# Results for crystals that contain tin: transverse speed of sound, shear modulus and Poisson's ratio

The table lists the transverse speed of sound, shear modulus and Poisson's ratio of 10 crystals that contain tin, calculated with r2SCAN in VASP. The mean atomic mass listed in the table follows from the formula of each crystal rather than from the computed results.

```
crystal             structure  transverse speed of sound (km/s)  shear modulus (GPa)  mean atomic mass (u)  Poisson's ratio
CaSn3Se4                Pm-3m                               2.4                30.16                    89            0.261
Si3Sn                    Fmm2                               3.4                40.38                    51            0.264
Sn3PbSe3S              P4/mmm                               2.2                30.66                   104            0.266
Cd2SnO4                spinel                               2.4                41.05                    58            0.373
CaSnO3       cubic perovskite                               4.3                95.96                    41            0.266
PtSnS4                   P2/m                               2.4                33.68                    74            0.339
Cd2Sn2AsP3                 C2                               2.5                30.25                    79            0.293
Si6SnPb                   R3m                               3.3                47.15                    62            0.236
Cd2SnO4                  Pbam                               2.7                53.47                    58            0.348
In2CdSnAs3P                Cm                               2.3                28.84                    90            0.290
```

The highest shear modulus in the table is found for CaSnO3 (95.96 GPa), the lowest for In2CdSnAs3P (28.84 GPa). The shear modulus and the mean atomic mass largely run in opposite directions: the higher the mean atomic mass, the lower the shear modulus in most cases. One deviation is found for Sn3PbSe3S and CaSn3Se4. The mean atomic mass is 104 u for Sn3PbSe3S and 89 u for CaSn3Se4, while the shear modulus is 30.66 GPa and 30.16 GPa, so the shear modulus of Sn3PbSe3S is higher despite its higher mean atomic mass. An additional exception is observed when Si6SnPb is compared with Si3Sn. The mean atomic mass of Si6SnPb is higher (62 u against 51 u), whereas its shear modulus (47.15 GPa) is higher than that of Si3Sn (40.38 GPa). Averaged over the 3 crystals that contain oxygen, the shear modulus is 63.49 GPa. For the other crystals the average is 34.45 GPa.